C-axis thermal expansion coefficient at 300 K, elastic constant C44 and c-axis lattice thermal conductivity at 300 K of crystals of space group R-3m

Below are the c-axis thermal expansion coefficient at 300 K, elastic constant C44 and c-axis lattice thermal conductivity at 300 K of 11 crystals of space group R-3m. Each value was computed with PBEsol in VASP.

```
crystal    c-axis thermal expansion coefficient at 300 K (×10⁻⁶/K)  C44 (GPa)  c-axis lattice thermal conductivity at 300 K (W/(m K))
Mg2PI                                                        30.26      16.10                                                     1.0
NaInSe2                                                      27.24      22.63                                                     1.0
NaInS2                                                       24.77      27.35                                                     1.7
YTlTe2                                                       23.97      31.35                                                     1.2
MgZnO2                                                       11.96      70.73                                                     9.0
K4ZnAs2                                                      11.88       4.39                                                     0.9
ScGaIn2N4                                                    10.58      98.67                                                     2.7
Sc2GaInN4                                                    10.28      82.41                                                     4.4
K4HgP2                                                        9.65       5.97                                                     1.2
GaSb                                                          6.99      26.38                                                    18.1
SiGe                                                          4.81      50.71                                                    44.4
```

SiGe has the highest c-axis lattice thermal conductivity at 300 K in the table (44.4 W/(m K)). The lowest c-axis lattice thermal conductivity at 300 K is found for K4ZnAs2 (0.9 W/(m K)). There is a general tendency for the c-axis lattice thermal conductivity at 300 K to be higher where the elastic constant C44 is higher. ScGaIn2N4 and GaSb run against this tendency. Although the elastic constant C44 of ScGaIn2N4 is higher, 98.67 GPa as against 26.38 GPa, its c-axis lattice thermal conductivity at 300 K (2.7 W/(m K)) is lower than that of GaSb (18.1 W/(m K)).